Maximum atomic spin moment, maximum gap near the Fermi level and substitution energy for point defects in crystals that contain tin

The data cover 8 point defects in crystals that contain tin. Their maximum atomic spin moment, maximum gap near the Fermi level and substitution energy were computed in GPAW 26.7.0 at the PBE level.

```
crystal     crystal structure                      defect  max. spin moment of an atom (μB)  max. gap near the Fermi level (eV)  substitution energy (eV)
Li2ZnSnSe4                I-4  Fe-doped, cell of 32 atoms                              3.15                                0.56                       1.3
Li2CdSnS4              Pmn2_1  As-doped, cell of 32 atoms                              0.29                                0.73                       2.2
Mg2SiSnN4                  C2  Bi-doped, cell of 32 atoms                              0.10                                1.13                       2.6
MgSn2PbO6                  R3   N-doped, cell of 30 atoms                              0.14                                1.15                       4.3
GeSnSe4                   I-4  Ga-doped, cell of 30 atoms                              0.05                                1.34                       0.3
SnSiO4                     P2  Sb-doped, cell of 36 atoms                              0.18                                1.62                       1.4
MgZnSn2O6                  R3  In-doped, cell of 40 atoms                              0.05                                1.79                       2.2
SnSe2O6                  Pa-3  In-doped, cell of 36 atoms                              0.04                                2.70                       2.0
```

Fe-doped Li2ZnSnSe4 has the largest maximum atomic spin moment, with 3.15 μB. In-doped SnSe2O6 has the smallest, with 0.04 μB. In most cases, the crystal with the larger maximum atomic spin moment has the smaller maximum gap near the Fermi level. Some pairs break this pattern. Sb-doped SnSiO4 and Bi-doped Mg2SiSnN4 form an exception. The maximum atomic spin moment of Sb-doped SnSiO4 is 0.18 μB, against 0.10 μB for Bi-doped Mg2SiSnN4. The maximum gap near the Fermi level of Sb-doped SnSiO4 is 1.62 eV, which is larger than the 1.13 eV of Bi-doped Mg2SiSnN4. For the 3 crystals that contain selenium, the maximum atomic spin moment averages 1.08 μB. For all others it averages 0.15 μB. All defects are neutral. Their energies refer to atoms exchanged with the pure elements.